**Exercise: band gap, lattice parameter a and density of crystals with the half-Heusler structure**

This exercise uses calculated data for 9 crystals with the half-Heusler structure. The table gives band gap, lattice parameter a and density, obtained with SCAN in VASP.

| crystal | band gap (eV) | a (Å) | density (g/cm³) |
|---|---|---|---|
| YPtSb | 0.191 | 6.535 | 9.66 |
| ScAuSn | 0.367 | 6.418 | 9.06 |
| TiNiSn | 0.520 | 5.875 | 7.38 |
| LiZnN | 1.023 | 4.862 | 4.99 |
| LiMgSn | 0.000 | 6.380 | 3.83 |
| CaBrCl | 4.845 | 6.906 | 3.14 |
| LiMgAs | 1.757 | 6.150 | 3.03 |
| LiMgN | 3.007 | 4.947 | 2.48 |
| LiMgP | 1.915 | 5.971 | 1.94 |

Compare any two crystals in the table. In most cases, the one with the larger band gap has the lower density. ScAuSn and LiMgSn run against this tendency. Although ScAuSn has the larger band gap (0.367 eV, compared with 0.000 eV for LiMgSn), its density of 9.06 g/cm³ is higher than the 3.83 g/cm³ of LiMgSn. Likewise, CaBrCl does not follow the tendency when set beside LiMgP. Its band gap of 4.845 eV is larger than the 1.915 eV of LiMgP. Its density of 3.14 g/cm³ is nevertheless higher than the 1.94 g/cm³ of LiMgP. The density ranges from 1.94 g/cm³ for LiMgP to 9.66 g/cm³ for YPtSb. So YPtSb has the highest value, and LiMgP has the lowest. In the series LiMgN 2.48 g/cm³, LiMgP 1.94 g/cm³, LiMgAs 3.03 g/cm³, one element steps down its group in the periodic table. The density changes direction along the way.